The minimum direct gap and effective hole mass in this table were calculated for 10 crystals of three elements with TASK. The calculations were run in GPAW. The crystal structures had been relaxed with HSE06 before these calculations.

| crystal | structure | minimum direct gap (eV) | hole mass (mₑ) |
|---|---|---|---|
| NbBiO4 | P2/c | 2.94 | 0.865 |
| NaAsSe2 | R3m | 1.93 | 0.702 |
| ScCuS2 | R-3m | 2.46 | 0.564 |
| LiAsSe2 | R3m | 1.74 | 0.487 |
| AlAuSe2 | I-42d | 1.30 | 0.479 |
| Mg5TeSe4 | I4/m | 3.85 | 0.470 |
| ScCuSe2 | R-3m | 2.11 | 0.465 |
| ScInS2 | R3m | 2.16 | 0.341 |
| GaCuTe2 | I-42d | 1.08 | 0.229 |
| Sr3PbO4 | Pm-3m | 2.47 | 0.210 |

NbBiO4 shows the largest effective hole mass in the table (0.865 mₑ), while the smallest belongs to Sr3PbO4 (0.210 mₑ). No clear connection between the minimum direct gap and the effective hole mass can be seen among these crystals. Although their minimum direct gaps are close (2.46 eV for ScCuS2, 2.47 eV for Sr3PbO4), the effective hole masses of ScCuS2 and Sr3PbO4 differ clearly: 0.564 mₑ against 0.210 mₑ.